Calculated values: density, Young's modulus, elastic constant C44 and elastic constant C11 of crystals of space group Fm-3m

Listed here are 11 crystals of space group Fm-3m together with their density, Young's modulus, elastic constant C44 and elastic constant C11. All values were obtained from PBEsol calculations carried out in GPAW.

```
crystal,density (g/cm³),Young's modulus (GPa),C44 (GPa),C11 (GPa)
Sr2SnPbO6,7.001,181,54.6,276
Y6GaInC2,5.458,160,62.9,185
HfTiCl6,3.154,64,14.4,118
Li3Ge,2.601,60,44.8,47
Cs2NaInF6,4.925,51,20.6,65
Cs2LiGaCl6,3.656,35,17.9,38
Cs2NaScCl6,3.220,33,10.8,45
K3Sb,2.708,19,15.2,17
Li3Mg,0.930,18,15.4,21
Cs2SnCl6,3.602,16,7.8,18
NaLi3,0.745,10,9.1,13
```

Values of the density extend from 7.001 g/cm³ in the case of Sr2SnPbO6 to 0.745 g/cm³ in the case of NaLi3. Crystals with a higher density generally have a higher elastic constant C11 as well. The tendency does not hold for Cs2SnCl6 and Li3Ge: Cs2SnCl6 has the higher density of the two, 3.602 g/cm³ against 2.601 g/cm³, but its elastic constant C11, 18 GPa, is lower than that of Li3Ge, 47 GPa. The 4 crystals that contain lithium have a mean density of 1.983 g/cm³, compared with 4.295 g/cm³ for the rest.